Change in volume per atom and distance to the site's neighbours of point defects in crystals that contain gallium

For 13 point defects in crystals that contain gallium, the change in volume per atom and distance to the site's neighbours were calculated with PBEsol in VASP, and the results are collected in the table.

```
crystal     crystal structure                                              defect  change in volume (%)  mean distance to neighbours (Å)
AlGa7N8                    Cm                                             12.5% C                   1.3                            1.983
AlGa2N3                  P3m1                                             16.7% C                   2.0                            2.012
Al3GaO6                    R3                          Mo-doped, cell of 40 atoms                   2.6                            2.070
GaIn3N4                 P-42m  16.7% Pb, +0.75% biaxial strain in the (001) plane                   2.1                            2.235
GaAlSb2                  P3m1                          Ge-doped, cell of 36 atoms                  -1.2                            2.465
Ga2InP3                  Imm2     16.7% Si, −1% biaxial strain in the (001) plane                   1.7                            2.466
Ga3In3Sb5P                 Pm                                              20% Si                  -4.6                            2.556
GaAgSe2                 I-42d                                            6.25% Sb                   1.2                            2.636
GaCuSe2                 I-42d                          Hg-doped, cell of 32 atoms                   3.4                            2.645
Ga4As3P                   R3m                                            8.33% Te                   2.8                            2.670
Ga2In3P5                I-4m2                                              10% Te                   4.5                            2.764
ZrGa3                  I4/mmm                          Ta-doped, cell of 36 atoms                  -1.1                            2.859
GaAgTe2                 I-42d                          Se-doped, cell of 32 atoms                   1.2                            2.877
```

No consistent pattern links the distance to the site's neighbours to the change in volume per atom in these data. Of the crystals listed, 3 contain nitrogen. Their mean distance to the site's neighbours is 2.077 Å, while that of the others is 2.601 Å.